The lattice parameter c and static permittivity shown here were calculated for 19 crystals of space group R3 that contain oxygen with the unnamed plane-wave code at the r2SCAN level.

| crystal | c (Å) | static relative permittivity |
|---|---|---|
| YAl3O6 | 13.189 | 13.4 |
| MgHfAl2O6 | 13.268 | 12.5 |
| Mg2GeSnO6 | 13.620 | 10.3 |
| LiTa2AgO6 | 13.855 | 53.0 |
| TiZn2SnO6 | 13.977 | 19.3 |
| Mg2TiSnO6 | 13.983 | 14.2 |
| Sc2AlInO6 | 14.001 | 15.2 |
| MgTiZnSnO6 | 14.014 | 17.1 |
| AlIn3O6 | 14.071 | 12.4 |
| Sc2GaInO6 | 14.169 | 16.4 |
| HfZn2SnO6 | 14.207 | 16.7 |
| MgSc2HfO6 | 14.216 | 16.6 |
| GaIn3O6 | 14.233 | 13.1 |
| Y3AlO6 | 14.236 | 15.8 |
| ZnIn2SnO6 | 14.326 | 13.3 |
| NaZr2BiO6 | 14.408 | 34.1 |
| ScIn3O6 | 14.522 | 13.6 |
| Cd2SiGeO6 | 15.006 | 12.1 |
| SrCaTi2O6 | 15.367 | 17.3 |

At 53.0, the static permittivity of LiTa2AgO6 is the highest in the table. At 10.3, that of Mg2GeSnO6 is the lowest. Lattice parameter c and static permittivity do not appear to be linked in any clear way here.

Whether every crystal listed here can actually be made is not settled by these calculations. Some of them are known only on paper.